Calculations with PBEsol in VASP gave the minimum direct gap and mean nearest-neighbour distance listed here for 13 crystals of three elements.

| crystal | structure | minimum direct gap (eV) | mean nearest-neighbour distance (Å) |
|---|---|---|---|
| InB2N3 | P3m1 | 0.47 | 1.62 |
| TaVO5 | Cmcm | 0.97 | 1.81 |
| Al4Bi2O9 | Pbam | 2.68 | 1.86 |
| SrTiO3 | P2_1/m | 4.10 | 1.95 |
| CdSb2O6 | P-31m | 1.84 | 2.04 |
| Mg5Sn2O7 | C2/m | 1.33 | 2.05 |
| CaSe3C | R-3c | 1.08 | 2.07 |
| CsScF4 | I-4m2 | 6.60 | 2.10 |
| Sc5Al3N8 | C2/m | 0.42 | 2.13 |
| Ga3SbP2 | Imm2 | 0.64 | 2.40 |
| Cd3TeSe2 | Imm2 | 0.38 | 2.67 |
| KScS2 | R-3m | 2.42 | 2.72 |
| Pb3Te2Se | C2/m | 0.48 | 3.11 |

Of all entries, the mean nearest-neighbour distance was largest for Pb3Te2Se (3.11 Å) and smallest for InB2N3 (1.62 Å). We saw no clear link between the minimum direct gap and the mean nearest-neighbour distance of these crystals.